### Data set: formation energy, band gap and volume per atom of crystals of four elements

What follows is a table of formation energy, band gap and volume per atom for 13 crystals of four elements, computed with VASP 6.6.1 at the r2SCAN level. Unlike the other columns, the mean atomic mass is not calculated in these runs. It is derived from the formula alone.

```json
[
  {"crystal": "CsLiWO4 (I-4)", "formation energy (eV/atom)": -2.4333, "band gap (eV)": 5.31, "volume per atom (Å³)": 20.7, "mean atomic mass (u)": 55.4},
  {"crystal": "Mg2TiSnO6 (Pmm2)", "formation energy (eV/atom)": -2.4850, "band gap (eV)": 2.92, "volume per atom (Å³)": 13.1, "mean atomic mass (u)": 31.1},
  {"crystal": "KYSn2O6 (Amm2)", "formation energy (eV/atom)": -2.3286, "band gap (eV)": 2.25, "volume per atom (Å³)": 13.3, "mean atomic mass (u)": 46.1},
  {"crystal": "K2TiAg2Te4 (P4_2/mcm)", "formation energy (eV/atom)": -0.8258, "band gap (eV)": 1.03, "volume per atom (Å³)": 33.3, "mean atomic mass (u)": 94.7},
  {"crystal": "Zn3Hg2TeS4 (R3m)", "formation energy (eV/atom)": -0.5592, "band gap (eV)": 0.00, "volume per atom (Å³)": 23.6, "mean atomic mass (u)": 85.3},
  {"crystal": "Ti2PdPtSi4 (Pm)", "formation energy (eV/atom)": -0.4964, "band gap (eV)": 0.00, "volume per atom (Å³)": 14.7, "mean atomic mass (u)": 63.7},
  {"crystal": "Ca2TaSbO6 (P4/mmm)", "formation energy (eV/atom)": -2.4880, "band gap (eV)": 0.00, "volume per atom (Å³)": 13.9, "mean atomic mass (u)": 47.9},
  {"crystal": "Li4Ag2BiSb (P-4m2)", "formation energy (eV/atom)": -0.4627, "band gap (eV)": 0.00, "volume per atom (Å³)": 18.7, "mean atomic mass (u)": 71.8},
  {"crystal": "NaLiTa2S6 (Cmmm)", "formation energy (eV/atom)": -1.0640, "band gap (eV)": 0.00, "volume per atom (Å³)": 20.3, "mean atomic mass (u)": 58.4},
  {"crystal": "La3Zr3In2C2 (P-4m2)", "formation energy (eV/atom)": -0.4384, "band gap (eV)": 0.00, "volume per atom (Å³)": 23.4, "mean atomic mass (u)": 94.4},
  {"crystal": "Ni6Ag2BiSb (Pmm2)", "formation energy (eV/atom)": 0.2676, "band gap (eV)": 0.00, "volume per atom (Å³)": 15.4, "mean atomic mass (u)": 89.9},
  {"crystal": "ScVPb2O6 (P4/mmm)", "formation energy (eV/atom)": -2.2860, "band gap (eV)": 0.00, "volume per atom (Å³)": 12.6, "mean atomic mass (u)": 60.6},
  {"crystal": "CuAg3P4Se4 (Pm)", "formation energy (eV/atom)": -0.0998, "band gap (eV)": 0.00, "volume per atom (Å³)": 21.8, "mean atomic mass (u)": 68.9}
]
```

The volume per atom is largest for K2TiAg2Te4, with 33.3 Å³, and smallest for ScVPb2O6, with 12.6 Å³. As a rule, though not without exceptions, the crystals whose volume per atom is larger are also those whose mean atomic mass is higher.

One departure from this trend is CsLiWO4: its volume per atom of 20.7 Å³ is larger than that of Ti2PdPtSi4 (14.7 Å³), yet its mean atomic mass, 55.4 u, is lower than the 63.7 u of Ti2PdPtSi4. The same kind of departure appears when Ca2TaSbO6 is compared with ScVPb2O6. The volume per atom of Ca2TaSbO6 is larger, at 13.9 Å³ versus 12.6 Å³, while its mean atomic mass is lower, at 47.9 u versus 60.6 u. Taken together, the 5 crystals in the table that contain oxygen reach a mean volume per atom of 14.7 Å³, while the others average 21.4 Å³.